# Calculated c-axis Drude plasma energies for crystals that contain titanium

11 crystals that contain titanium. Columns: c-axis Drude plasma energies. Values calculated with PBE, run in VASP 6.6.1. Mean atomic mass: taken from the formula, not computed.

```
crystal,structure,mean atomic mass (u),c-axis Drude plasma energy (eV)
Ti2AlCu,P3m1,46.57,1.438
TiS,P4/nmm,39.96,1.488
Ti2TaN3,P-6m2,53.12,2.488
TiTaCuRu,P4mm,98.36,2.612
TiAl4,R-3m,31.16,3.285
HfTiC2,R-3m,62.59,3.635
TiVMoC2,R3m,43.76,4.059
TiAl2Ru3,P-3m1,67.51,4.099
HfTiRuN3,P3m1,61.57,4.891
TiAl5,P-62m,30.46,5.530
Ti2NbCN2,P3m1,38.11,6.001
```

The highest c-axis Drude plasma energy belongs to Ti2NbCN2 (6.001 eV) and the lowest to Ti2AlCu (1.438 eV). Mean atomic mass and c-axis Drude plasma energy show no consistent trend here. The 3 crystals that contain carbon average 4.565 eV in c-axis Drude plasma energy. The others average 3.229 eV.